The table lists the lattice parameter a, shear modulus, bulk modulus and density of 15 crystals of the CsCl type, calculated with SevenNet-0 in SevenNet.

```
crystal  a (Å)  shear modulus (GPa)  bulk modulus (GPa)  density (g/cm³)
RbF       3.46                    8                21.5             4.19
LiAg      3.18                    5                40.3             5.90
AlNi      2.89                   35               172.1             5.92
ScAg      3.45                   13                75.8             6.20
CrFe      2.83                   63               249.1             7.86
ZnCu      2.96                   14               116.1             8.25
NiGe      2.95                    4               139.7             8.49
GdAg      3.68                   14                64.7             8.81
CoCu      2.84                   44               185.9             8.87
ZrRu      3.28                   27               184.5             9.03
NbMo      3.24                   35               225.1             9.21
InRh      3.24                   38               157.7            10.61
AlIr      3.02                   30               236.8            13.24
HfRu      3.25                   27               201.5            13.55
WMo       3.18                   16               281.4            14.46
```

Across the table, WMo is at the top end of the density range with 14.46 g/cm³, and RbF is at the bottom end with 4.19 g/cm³. The density mostly increases along with the bulk modulus, with some exceptions. Compare CrFe and InRh: the bulk modulus is 249.1 GPa for CrFe and 157.7 GPa for InRh, so CrFe has the higher bulk modulus. Its density is nevertheless lower, at 7.86 g/cm³ against 10.61 g/cm³.